Here we look at 8 films with (110) faces that contain tantalum. For each one, the table gives the mean nearest-neighbour distance and surface energy as calculated with MACE-MPA-0 using MACE.

```
crystal         crystal structure    film  mean nearest-neighbour distance (Å)  surface energy (J/m²)
Ta(110)                       bcc  18.5 Å                               2.8437                   2.21
Ta2W(110)                  P4/mmm   9.2 Å                               2.7602                   2.63
Ta2RuW(110)                P4/mmm   6.7 Å                               2.7170                   2.67
TaNbGa6(110)                 Cmme   9.2 Å                               2.6362                   1.16
TaNi2(110)                 I4/mmm  11.2 Å                               2.5502                   1.99
TaReTe2S2(110)               Imm2  15.3 Å                               2.5024                   0.39
TaNbC2(110)                P4/mmm   6.7 Å                               2.1781                   1.81
Ta2O5(110)                   Cmmm   7.3 Å                               1.8917                   0.55
```

Among these crystals, Ta2RuW(110) has the highest surface energy (2.67 J/m²). The lowest value, 0.39 J/m², is found for TaReTe2S2(110). As a general pattern, the surface energy tends to be higher where the mean nearest-neighbour distance is larger. Some crystals may not follow it. Exceptions do occur, such as Ta(110) compared with Ta2RuW(110). With 2.8437 Å against 2.7170 Å, Ta(110) has the larger mean nearest-neighbour distance, but its surface energy (2.21 J/m²) is lower than that of Ta2RuW(110) (2.67 J/m²).